This table gives calculated effective electron mass, Young's modulus, bulk modulus and transverse speed of sound of 16 crystals that contain magnesium. The calculations were done with PBEsol in Quantum ESPRESSO 7.5.

```
crystal,structure,electron mass (mₑ),Young's modulus (GPa),bulk modulus (GPa),transverse speed of sound (km/s)
MgSiO3,R-3,0.394,308,199.6,5.73
MgO,rock salt,0.344,296,157.6,5.92
Mg3ZnO4,R-3m,0.334,254,164.7,4.79
MgHfB2O6,R-3,1.895,204,145.6,3.85
MgGa2O4,spinel,0.285,203,176.0,3.87
MgSiO3,R-3c,0.365,148,106.0,4.29
MgSe,rock salt,0.288,108,65.0,3.24
Mg3P2,P-3m1,0.334,78,63.8,3.59
KMgH3,cubic perovskite,0.352,78,37.1,4.39
MgZn2SeS2,I-4m2,0.167,68,67.1,2.57
MgZnSeS,Pmm2,0.176,58,61.6,2.42
MgZnCdS3,C222_1,0.190,58,64.9,2.40
Rb2MgF4,I4/mmm,0.482,58,44.2,2.38
MgZnSe2,P3m1,0.127,51,55.3,2.11
Mg3TeSeS,P3m1,0.206,39,45.2,2.13
Mg2Cd2Te3Se,Fmm2,0.121,36,41.1,1.66
```

At 1.895 mₑ, the effective electron mass of MgHfB2O6 is the largest in the table. At 0.121 mₑ, that of Mg2Cd2Te3Se is the smallest. Most crystals with a higher Young's modulus also have a larger effective electron mass, with some exceptions.

The trend does not always hold. MgGa2O4 has a higher Young's modulus than Rb2MgF4 (203 GPa against 58 GPa), yet its effective electron mass is smaller: 0.285 mₑ compared with 0.482 mₑ. For MgHfB2O6 the Young's modulus is 204 GPa, for MgGa2O4 it is 203 GPa, almost the same. The effective electron mass, by contrast, is 1.895 mₑ for MgHfB2O6 and 0.285 mₑ for MgGa2O4.